Calculated values: maximum atomic spin moment and formation energy of crystals that contain caesium

For 10 crystals that contain caesium, the maximum atomic spin moment and formation energy given below were calculated with PBE+U using VASP.

```
crystal,structure,max. spin moment of an atom (μB),formation energy (eV/atom)
Cs2LaV2O7,P-1,1.01,-2.660
Cs3CoCuO4,Cmcm,1.82,-1.382
Cs2V3AgF12,R-3m,1.90,-3.029
Cs2V2CrO8,Pba2,2.06,-2.302
Cs2Ti4Cr2O13,C2/m,2.20,-2.850
Cs2RbNiF6,R-3m,2.33,-2.655
CsK2Co3F9,P6_3/mmc,2.77,-2.642
Cs2TiCo3F12,C2/m,2.78,-2.939
Cs2Mn2Sb2O7,Imm2,3.93,-1.812
CsMnFeO4,Cm,4.20,-1.695
```

Knowing the formation energy of one of these crystals gives little indication of its maximum atomic spin moment. The formation energy ranges from -3.029 eV/atom for Cs2V3AgF12 to -1.382 eV/atom for Cs3CoCuO4.